Elastic constant C44, Poisson's ratio and volume per atom of crystals that contain hydrogen

GPAW was used with r2SCAN for all entries. The table holds elastic constant C44, Poisson's ratio and volume per atom. It covers 7 crystals that contain hydrogen.

<table>
<tr><th>crystal</th><th>C44 (GPa)</th><th>Poisson's ratio</th><th>volume per atom (Å³)</th></tr>
<tr><td>SrGaGeH (P3m1)</td><td>40.56</td><td>0.182</td><td>19.296</td></tr>
<tr><td>SrAlGeH (P3m1)</td><td>41.69</td><td>0.184</td><td>19.503</td></tr>
<tr><td>KMgBiH6 (P3m1)</td><td>6.46</td><td>0.240</td><td>16.016</td></tr>
<tr><td>CoH (rock salt)</td><td>128.21</td><td>0.262</td><td>6.302</td></tr>
<tr><td>Li2PdH4 (I4/mmm)</td><td>3.36</td><td>0.328</td><td>9.425</td></tr>
<tr><td>NiH (rock salt)</td><td>83.00</td><td>0.350</td><td>6.256</td></tr>
<tr><td>TiH2 (I4/mmm)</td><td>15.74</td><td>0.441</td><td>7.107</td></tr>
</table>

SrAlGeH has the largest volume per atom in the table, at 19.503 Å³. NiH has the smallest, at 6.256 Å³. There is an inverse trend here. Where the Poisson's ratio is higher, the volume per atom is mostly smaller. SrAlGeH and SrGaGeH break this trend. SrAlGeH has the higher Poisson's ratio of the two, 0.184 against 0.182. Yet its volume per atom is larger: 19.503 Å³ against 19.296 Å³.

A calculated result says nothing about synthesis. Some of these crystals have only been predicted.